Crystals that contain titanium, density, mean nearest-neighbour distance and refractive index from calculation

The table lists the density, mean nearest-neighbour distance and refractive index of 11 crystals that contain titanium, calculated with LDA in Quantum ESPRESSO. Such calculations give no indication of whether every crystal here can be made. Some are hypothetical.

```
crystal,density (g/cm³),mean nearest-neighbour distance (Å),long-wavelength refractive index
TiO2 (Fd-3m),1.87,1.7934,1.795
Mg2TiSiO6 (R3),3.97,1.8410,2.019
BaSrHfTiO6 (Pmm2),7.04,2.0936,2.260
Sr2ZrTiO6 (Fm-3m),5.42,2.1166,2.305
SrTiO3 (I4/mcm),5.35,2.0608,2.515
BaTiO3 (P4mm),6.27,2.0836,2.525
BaSrTi2O6 (Fm-3m),5.81,2.1137,2.555
TiO2 (I4_1/amd),4.00,1.9140,2.583
BaTiO3 (cubic perovskite),6.35,2.1315,2.600
TiPtSi (half-Heusler),9.23,2.5109,4.244
TiPtGe (half-Heusler),10.36,2.5422,4.370
```

TiPtGe has the highest refractive index in the table (4.370), and TiO2 (Fd-3m) has the lowest refractive index (1.795). The data show a general trend of refractive index rising with mean nearest-neighbour distance. For Sr2ZrTiO6 and TiO2 (I4_1/amd) the trend does not hold: Sr2ZrTiO6 has the larger mean nearest-neighbour distance (2.1166 Å, 1.9140 Å for TiO2 (I4_1/amd)), and its refractive index of 2.305 is lower than the 2.583 of TiO2 (I4_1/amd).